Effective electron mass, effective hole mass, minimum direct gap and mean nearest-neighbour distance across crystals that contain palladium

The following table gathers the effective electron mass, effective hole mass, minimum direct gap and mean nearest-neighbour distance of 9 crystals that contain palladium. All values come from calculations with LDA, carried out in GPAW 26.7.0.

| crystal | structure | electron mass (mₑ) | hole mass (mₑ) | minimum direct gap (eV) | mean nearest-neighbour distance (Å) |
|---|---|---|---|---|---|
| HfPdPb | half-Heusler | 0.484 | 0.43 | 1.273 | 2.7297 |
| ZrPdSn | half-Heusler | 0.526 | 0.58 | 1.036 | 2.7067 |
| ScPdSb | half-Heusler | 0.827 | 0.32 | 1.279 | 2.6971 |
| HfPdSn | half-Heusler | 0.501 | 0.51 | 1.280 | 2.6950 |
| TiPdSn | half-Heusler | 0.868 | 0.91 | 1.295 | 2.6285 |
| HfPdGe | half-Heusler | 0.643 | 0.46 | 1.480 | 2.6044 |
| HfPdSi | half-Heusler | 0.658 | 0.55 | 1.429 | 2.5818 |
| TiPdGe | half-Heusler | 1.136 | 0.82 | 1.542 | 2.5253 |
| Li2PdH4 | I4/mmm | 0.321 | 1.11 | 1.992 | 1.7799 |

In most cases, a crystal with a larger minimum direct gap has a smaller mean nearest-neighbour distance, though this should be read as a tendency rather than a strict rule. Looking closely, HfPdPb and ZrPdSn do not fit the pattern. The minimum direct gap is 1.273 eV for HfPdPb and 1.036 eV for ZrPdSn, while the mean nearest-neighbour distance is 2.7297 Å for HfPdPb and 2.7067 Å for ZrPdSn, so the mean nearest-neighbour distance of HfPdPb is larger. Splitting the table into the 3 crystals that contain tin and those that do not, we find mean values of the minimum direct gap of 1.204 eV and 1.499 eV respectively.